The table lists lattice parameter a and bulk modulus for 13 crystals of space group Fm-3m. I calculated all values with MACE-MPA-0+D3(BJ) in MACE.

\begin{tabular}{lrr}
\hline
crystal & a (Å) & bulk modulus (GPa) \\
\hline
Cs2PtI6 & 11.4472 & 11 \\
Ba2ZrTiO6 & 8.2343 & 160 \\
BaSrHf2O6 & 8.3032 & 168 \\
Ba2YbSbO6 & 8.4931 & 99 \\
Sr2YFeO6 & 8.1109 & 125 \\
Sr2LuFeO6 & 8.0381 & 128 \\
SrTi2SnO6 & 7.8429 & 193 \\
Na2TaNbO6 & 7.9515 & 188 \\
BaZr2PbO6 & 8.4169 & 163 \\
RbLiTa2O6 & 7.9951 & 190 \\
Cs2GeI6 & 11.4357 & 12 \\
Cs2TeI6 & 11.7712 & 13 \\
Ba2TaBiO6 & 8.6565 & 139 \\
\hline
\end{tabular}

The bulk modulus is highest for SrTi2SnO6, with 193 GPa, and lowest for Cs2PtI6, with 11 GPa. Crystals with a larger lattice parameter a mostly have a lower bulk modulus. One exception: BaSrHf2O6 has a larger lattice parameter a than Sr2LuFeO6, 8.3032 Å against 8.0381 Å, but its bulk modulus is higher, 168 GPa against 128 GPa. Averaged over the 3 crystals that contain iodine, the bulk modulus is 12 GPa. For the others it is 155 GPa.